**Results for crystals of two elements: densities**

This table holds calculated densities for 10 crystals of two elements. The calculations used SevenNet-0 and were run in SevenNet 0.13.0. I did not calculate the mean atomic mass. It comes directly from the chemical formula.

```json
[
  {"crystal": "TaHg3", "structure": "Cu3Au type", "density (g/cm³)": 15.63, "mean atomic mass (u)": 196},
  {"crystal": "Hf2O", "structure": "CdI2 type", "density (g/cm³)": 13.76, "mean atomic mass (u)": 124},
  {"crystal": "ScAu2", "structure": "I4/mmm", "density (g/cm³)": 12.92, "mean atomic mass (u)": 146},
  {"crystal": "Cu3Ir", "structure": "R-3m", "density (g/cm³)": 12.26, "mean atomic mass (u)": 96},
  {"crystal": "CuMo", "structure": "R-3m", "density (g/cm³)": 9.28, "mean atomic mass (u)": 80},
  {"crystal": "MgPd3", "structure": "Cu3Au type", "density (g/cm³)": 9.06, "mean atomic mass (u)": 86},
  {"crystal": "Fe3As", "structure": "Pm-3n", "density (g/cm³)": 8.19, "mean atomic mass (u)": 61},
  {"crystal": "TiCu3", "structure": "Cu3Au type", "density (g/cm³)": 7.84, "mean atomic mass (u)": 60},
  {"crystal": "VSe", "structure": "NiAs type", "density (g/cm³)": 6.11, "mean atomic mass (u)": 65},
  {"crystal": "CrB2", "structure": "P6/mmm", "density (g/cm³)": 5.31, "mean atomic mass (u)": 25}
]
```

Crystals with a higher density mostly have a higher mean atomic mass as well. An exception to this is Hf2O. Its density (13.76 g/cm³) is higher than that of ScAu2 (12.92 g/cm³), yet its mean atomic mass (124 u) is lower than the 146 u of ScAu2. Although the atoms of ScAu2 are heavier, it is less dense than Hf2O. The reason is the volume per atom: 18.8 Å³ for ScAu2 against 15.0 Å³ for Hf2O. At the top of the density range is TaHg3 with 15.63 g/cm³, and at the bottom is CrB2 with 5.31 g/cm³.